Calculations with PET-MAD-S 1.6, run in UPET, gave the substitution energy and distance to the site's neighbours of 10 chlorine-doped crystals, which are listed in the table.

\begin{tabular}{lrrrr}
\hline
crystal & crystal structure & defect & substitution energy (eV) & mean distance to neighbours (Å) \\
\hline
TaNbCN & R3m & Cl-doped, cell of 28 atoms & 2.7 & 2.5551 \\
LiSbSe2 & – & Cl-doped, sheet, cell of 32 atoms & -0.8 & 2.9644 \\
CdTe & wurtzite & Cl-doped, cell of 36 atoms & -0.3 & 2.9101 \\
HfTi2N3 & P-3m1 & Cl-doped, cell of 24 atoms & 3.6 & 2.4108 \\
PbSe & rock salt & Cl-doped, cell of 32 atoms & -0.3 & 3.2005 \\
WN & WC type & Cl-doped, cell of 36 atoms & 5.0 & 2.4233 \\
WB2 & P6\_3/mmc & Cl-doped, cell of 48 atoms & 7.9 & 2.2555 \\
ThGeTe & I4/mmm & Cl-doped, cell of 30 atoms & -0.6 & 3.4819 \\
CuPN2 & I-42d & Cl-doped, cell of 32 atoms & 3.1 & 2.1866 \\
PdTe & NiAs type & Cl-doped, cell of 32 atoms & -0.1 & 2.9107 \\
\hline
\end{tabular}

On the whole, the distance to the site's neighbours was smaller where the substitution energy was higher, although the tendency was not strict. Against this tendency, Cl-doped WN had a higher substitution energy than Cl-doped CuPN2 (5.0 eV against 3.1 eV) but a distance to the site's neighbours that was larger (2.4233 Å against 2.1866 Å). Among the crystals in the table, 3 contain tellurium. Their mean substitution energy came to -0.3 eV, while the remaining crystals averaged 3.0 eV. The highest substitution energy in the table was found for Cl-doped WB2 (7.9 eV), the lowest substitution energy for Cl-doped LiSbSe2 (-0.8 eV). Each defect was neutral, and its energy was calculated for exchange of atoms with the pure elements.